## Calculated mean nearest-neighbour distance and surface energy of films with (110) faces

The table lists the mean nearest-neighbour distance and surface energy of 9 films with (110) faces, calculated with PET-MAD-S 1.6 in UPET 0.3.1.

```
crystal       crystal structure    film  mean nearest-neighbour distance (Å)  surface energy (J/m²)
YHg(110)              CsCl type  15.6 Å                                3.199                   1.06
PbSe(110)             rock salt   4.3 Å                                2.826                   0.22
WSiGe(110)                 I4mm   9.3 Å                                2.569                   1.76
W2Mo(110)                  Cmme   5.1 Å                                2.510                   3.49
Al2NiCu(110)             P4/mmm   4.1 Å                                2.449                   1.46
AlP(110)            zinc blende   7.8 Å                                2.331                   0.98
CuSe(110)           zinc blende   5.7 Å                                2.307                   0.53
Hf3TiC4(110)             P4/mmm  11.4 Å                                2.212                   1.80
TiO2(110)                  C2/m  10.7 Å                                1.825                   0.77
```

Within this table, the surface energy does not follow the mean nearest-neighbour distance in any clear way. The largest mean nearest-neighbour distance in the table belongs to YHg(110), at 3.199 Å, and the smallest to TiO2(110), at 1.825 Å.